**Volume per atom and density for a set of crystals of space group P2/m**

The following table gathers 9 crystals of space group P2/m, together with their volume per atom and density as calculated at the PBE level in SIESTA 5.4.2.

| crystal | volume per atom (Å³) | density (g/cm³) |
|---|---|---|
| Mg5Al | 21.719 | 1.89 |
| BaSrCa2F8 | 16.040 | 3.94 |
| RbYMg4Sb4 | 30.393 | 4.14 |
| CaLuAl4Ge4 | 21.187 | 4.81 |
| CoPd2RuSi8 | 15.231 | 5.43 |
| Ti2NbWO8 | 11.211 | 6.18 |
| Hf3TiO8 | 12.239 | 8.04 |
| Zr2HfTiN4 | 11.508 | 8.38 |
| CoCu2Ag | 13.333 | 9.15 |

As for the volume per atom, the two ends of the range are marked by RbYMg4Sb4 with 30.393 Å³ and by Ti2NbWO8 with 11.211 Å³. If you plot the volume per atom against the density, most points follow a falling trend, so a higher density usually means a smaller volume per atom. Not every pair follows the trend. Compare CoCu2Ag and Ti2NbWO8: the density is 9.15 g/cm³ for CoCu2Ag and 6.18 g/cm³ for Ti2NbWO8, while the volume per atom is 13.333 Å³ and 11.211 Å³, so here the volume per atom is larger for the crystal whose density is higher. Although CoCu2Ag has the larger volume per atom, it is the denser of the two, because its atoms are heavier on average: 73.5 u against 41.7 u for Ti2NbWO8. Since density is the mean atomic mass divided by the volume per atom, this difference in mass accounts for the result. A mean volume per atom of 11.653 Å³ is found for the 3 crystals that contain titanium, against 19.651 Å³ for all the others.

Whether all of these crystals can be made is not something these calculations reveal, and some exist only on paper.